### The density, formation energy and mean nearest-neighbour distance of crystals that contain germanium

Using CP2K and PBE+D3, I worked out the density, formation energy and mean nearest-neighbour distance of 17 crystals that contain germanium. The results are gathered in the table.

| crystal | structure | density (g/cm³) | formation energy (eV/atom) | mean nearest-neighbour distance (Å) |
|---|---|---|---|---|
| GeSiC2 | R3m | 4.398 | 0.310 | 1.7766 |
| Si2GeSnO8 | Pmmm | 5.457 | -1.989 | 1.8360 |
| Si3GeC2 | Cm | 3.814 | 0.172 | 1.9825 |
| GeS2 | P4_2/nmc | 3.354 | -0.379 | 2.2618 |
| Si3Ge8C | Pm | 4.556 | 0.224 | 2.2968 |
| GePb3C2 | Cm | 8.692 | 1.202 | 2.3942 |
| GeSe2 | P4_2/nmc | 4.848 | -0.213 | 2.4182 |
| SiGe3 | P3m1 | 4.498 | 0.034 | 2.4407 |
| Ge7Sn | Cm | 5.126 | 0.029 | 2.5121 |
| GeSn3S8 | P2/m | 4.220 | -0.361 | 2.5328 |
| SiGeSn2 | Pm | 4.883 | 0.107 | 2.5459 |
| CaSiGe | R3m | 3.404 | -0.449 | 2.6753 |
| GeSn | wurtzite | 5.295 | 0.065 | 2.6874 |
| Sr3GeO | Pm-3m | 4.474 | -1.456 | 2.7459 |
| Sr6GeSnO2 | Pmma | 4.653 | -1.496 | 2.7590 |
| Cs2GeSnBrCl5 | Pmmm | 3.556 | -1.548 | 2.9398 |
| Ca2AgGe | P4/mmm | 4.500 | -0.537 | 3.1507 |

There is no obvious pattern connecting the formation energy with the density in this set.